Density and volume per atom of crystals that contain boron

We ran MACE-MPA-0 calculations in MACE 0.3.16 on 6 crystals that contain boron, and what you see in the table are the resulting density and volume per atom. Unlike the other values, the mean atomic mass doesn't come from a calculation. The formula fixes it.

| crystal | structure | density (g/cm³) | mean atomic mass (u) | volume per atom (Å³) |
|---|---|---|---|---|
| ScAlB2N4 | Pm | 3.560 | 18.70 | 8.723 |
| GaBSbN | Pmn2_1 | 5.850 | 54.08 | 15.350 |
| InBAs2 | P-4m2 | 5.471 | 68.87 | 20.902 |
| AlB2P3 | P3m1 | 2.737 | 23.59 | 14.309 |
| AlBAs2 | P-4m2 | 4.199 | 46.91 | 18.551 |
| AlB3P4 | P-4m2 | 2.833 | 22.91 | 13.431 |

If you sort by mean atomic mass, you'll see that the volume per atom mostly goes up along with it, so a higher mean atomic mass tends to come with a larger volume per atom. Against the trend, GaBSbN has a higher mean atomic mass than AlBAs2, 54.08 u against 46.91 u, and a volume per atom that is smaller, 15.350 Å³ against 18.551 Å³.